## Point defects in crystals that contain copper: density of states near the Fermi level and defect formation energy

The table lists 19 point defects in crystals that contain copper with their density of states near the Fermi level and defect formation energy. All values were calculated with r2SCAN in VASP 6.6.1.

```
crystal,crystal structure,defect,DOS within 0.4 eV of the Fermi level (states/eV per atom),defect formation energy (eV)
Sc3AlCu2,P4/mmm,"Al-on-Sc antisite (8-fold site), cell of 24 atoms",0.617,0.13
Ni2Cu7,P-31m,"Ni-on-Cu antisite (next to 6 Cu and 6 Ni), cell of 27 atoms",0.577,0.05
TiAl2NiCu4,Pmmm,"Ni-on-Ti antisite, cell of 32 atoms",0.508,0.14
CuPt,R-3m,"Pt vacancy, cell of 31 atoms",0.498,1.92
Ti2Al2NiCu2Ir,P-4m2,"Al-on-Ir antisite, cell of 32 atoms",0.457,1.94
Al4CuRu,R-3m,"Al vacancy (4-fold site), cell of 23 atoms",0.423,2.58
Cu3Pt,Cu3Au type,"Pt vacancy, cell of 31 atoms",0.409,1.40
Al7Cu,C2/m,"Cu-on-Al antisite (site 2 of 4), cell of 24 atoms",0.374,0.14
NiCuSb2,P-3m1,"Cu-on-Ni antisite, cell of 36 atoms",0.372,0.77
Al4Co2CuRu,I4/mmm,"Cu-on-Ru antisite, cell of 32 atoms",0.366,1.15
In4CuAg,I422,"Ag-on-Cu antisite, cell of 24 atoms",0.350,-0.15
Cu5Pt,Cmmm,"Pt-on-Cu antisite (site 3 of 3), cell of 36 atoms",0.333,-0.34
Al4CuIr,I422,"O interstitial, cell of 25 atoms",0.326,-4.39
Cu4Pd,I4/m,"Pd vacancy, cell of 29 atoms",0.302,1.50
CuSn,NiAs type,"Cu vacancy, cell of 31 atoms",0.298,0.51
Cu3Ag,Cu3Au type,"Cu-on-Ag antisite, cell of 32 atoms",0.296,-0.38
Al2Cu,antifluorite,"Al-on-Cu antisite, cell of 24 atoms",0.259,0.67
Ba2Cu3O5,Cmmm,"O vacancy (site 3 of 3), cell of 49 atoms",0.252,2.57
GaCuS2,Pmn2_1,"Cu vacancy, cell of 31 atoms",0.120,0.47
```

In this table, the density of states near the Fermi level does not follow the defect formation energy in any clear way. Among the crystals, 4 contain nickel. Their mean density of states near the Fermi level is 0.478 states/eV per atom, against 0.348 states/eV per atom for the rest. Among these crystals, the density of states near the Fermi level is highest for the Al-on-Sc antisite in Sc3AlCu2 (0.617 states/eV per atom). It is lowest for the Cu vacancy in GaCuS2 (0.120 states/eV per atom). All defects are neutral. Their energies refer to atoms exchanged with the pure elements.